# Antimony-doped crystals: gap between filled and empty levels and maximum atomic spin moment

The table below lists the gap between filled and empty levels and maximum atomic spin moment of 13 antimony-doped crystals, calculated with PBEsol in Quantum ESPRESSO.

| crystal | crystal structure | defect | gap between filled and empty levels (eV) | max. spin moment of an atom (μB) |
|---|---|---|---|---|
| Si2SnN4 | Pm | Sb-doped, cell of 28 atoms | 0.059 | 0.287 |
| Zn4CdSe4S | R3m | Sb-doped, cell of 30 atoms | 0.153 | 0.225 |
| Cs2MgZnF6 | Fm-3m | Sb-doped, cell of 40 atoms | 0.000 | 0.213 |
| CsRbMnF6 | F-43m | Sb-doped, cell of 36 atoms | 0.000 | 2.653 |
| KMgF3 | cubic perovskite | Sb-doped, cell of 35 atoms | 0.515 | 0.165 |
| SiGe2SnO8 | C2 | Sb-doped, cell of 24 atoms | 0.130 | 0.204 |
| GeO2 | P4_12_12 | Sb-doped, cell of 24 atoms | 0.260 | 0.212 |
| SiO2 | Fddd | Sb-doped, cell of 36 atoms | 0.681 | 0.191 |
| Mg3Al2O6 | R3m | Sb-doped, cell of 44 atoms | 0.000 | 0.086 |
| CsAuTe | Pmma | Sb-doped, −2.4% biaxial strain in the (001) plane, cell of 24 atoms | 0.000 | 0.177 |
| Al6Te2Se3S | – | Sb-doped, sheet, cell of 36 atoms | 0.296 | 0.169 |
| ScTaSi2O8 | I-4m2 | Sb-doped, cell of 36 atoms | 0.080 | 0.127 |
| SiGeN2O | Cm | Sb-doped, cell of 30 atoms | 0.368 | 0.151 |

Mean gap between filled and empty levels: 0.000 eV for the 3 crystals that contain caesium, 0.254 eV for all others. Sorting by maximum atomic spin moment does not sort the crystals by gap between filled and empty levels in any clear way, so the two seem unrelated in this table.